**Density and volume per atom of crystals of space group Pm: Calculated Values**

Calculated with PBE in the unnamed code, the density and volume per atom of 11 crystals of space group Pm are collected in the table below. Of the quantities shown, the mean atomic mass is the one set by the formula alone.

```
crystal       density (g/cm³)  mean atomic mass (u)  volume per atom (Å³)
Cd3Ni2Pt2Sn3           10.204                 120.1                19.544
Zr4Pd3PtGe4             9.313                  97.5                17.381
Fe3NiSbAs7              7.434                  72.7                16.241
NbCo4Ni3Si4             7.337                  51.4                11.638
CdHg5Se6                7.206                 132.4                30.517
HfTi3Si3Ge              6.276                  59.9                15.841
HfMoO5                  6.017                  50.6                13.973
Ta2NbVO10               5.736                  47.6                13.767
Cd4TeSe2S               5.254                  95.9                30.310
ZnSnF6                  4.498                  37.3                13.756
Si10SnC                 2.934                  34.3                19.408
```

The mean atomic mass and the density mostly rise together across the table. The tendency fails for Cd4TeSe2S and NbCo4Ni3Si4. Although Cd4TeSe2S has the higher mean atomic mass, 95.9 u against 51.4 u, its density of 5.254 g/cm³ is lower than the 7.337 g/cm³ of NbCo4Ni3Si4. Heavier atoms would raise the density of Cd4TeSe2S, but they take up more room: 30.310 Å³ per atom for Cd4TeSe2S, 11.638 Å³ for NbCo4Ni3Si4. As density is mean atomic mass over volume per atom, the volume wins and Cd4TeSe2S is less dense.